The elastic constant C13, lattice parameter a and Debye temperature below were calculated for 11 crystals with the wurtzite structure with CHGNet 0.3.0, using the chgnet package. Mean atomic masses are fixed by the formulas and need no calculation.

\begin{tabular}{lrrrr}
\hline
crystal & C13 (GPa) & mean atomic mass (u) & a (Å) & elastic Debye temperature (K) \\
\hline
WN & 214.76 & 98.9 & 2.90 & 246 \\
GaN & 176.98 & 41.9 & 3.22 & 486 \\
AlN & 161.97 & 20.5 & 3.13 & 712 \\
BP & 133.05 & 20.9 & 3.21 & 451 \\
ZnO & 91.17 & 40.7 & 3.29 & 356 \\
AlP & 70.03 & 29.0 & 3.89 & 234 \\
AlAs & 53.55 & 51.0 & 4.02 & 215 \\
ZnS & 49.69 & 48.7 & 3.85 & 291 \\
AlSb & 38.22 & 74.4 & 4.36 & 151 \\
MgS & 30.58 & 28.2 & 4.05 & 307 \\
InP & 30.34 & 72.9 & 4.21 & 179 \\
\hline
\end{tabular}

Elastic constant C13 ranges from 30.34 GPa for InP to 214.76 GPa for WN. By and large, the crystals with the higher elastic constant C13 are those with the smaller lattice parameter a. Compare GaN with AlN. With 176.98 GPa, GaN has the higher elastic constant C13 (against 161.97 GPa), yet its lattice parameter a of 3.22 Å is larger than the 3.13 Å of AlN.